## Table of volume per atom, Debye temperature and Poisson's ratio for crystals of space group Pnma

For 6 crystals of space group Pnma, the volume per atom, Debye temperature and Poisson's ratio were calculated with r2SCAN. The calculations were run in the unnamed code, and the results are collected in the table.

```
crystal  volume per atom (Å³)  elastic Debye temperature (K)  Poisson's ratio
Sc2O3                    10.3                            655            0.304
NaMgF3                   11.1                            574            0.249
Al2Ru                    13.8                            539            0.274
PtSi                     15.1                            336            0.322
BaZrS3                   24.8                            301            0.260
GaIr                     15.1                            239            0.368
```

Debye temperature and volume per atom tend to run in opposite directions: where the Debye temperature is higher, the volume per atom is mostly smaller. BaZrS3 and GaIr go against this. Although the Debye temperature of BaZrS3 (301 K) is higher than that of GaIr (239 K), a larger volume per atom is obtained for BaZrS3: 24.8 Å³ against 15.1 Å³.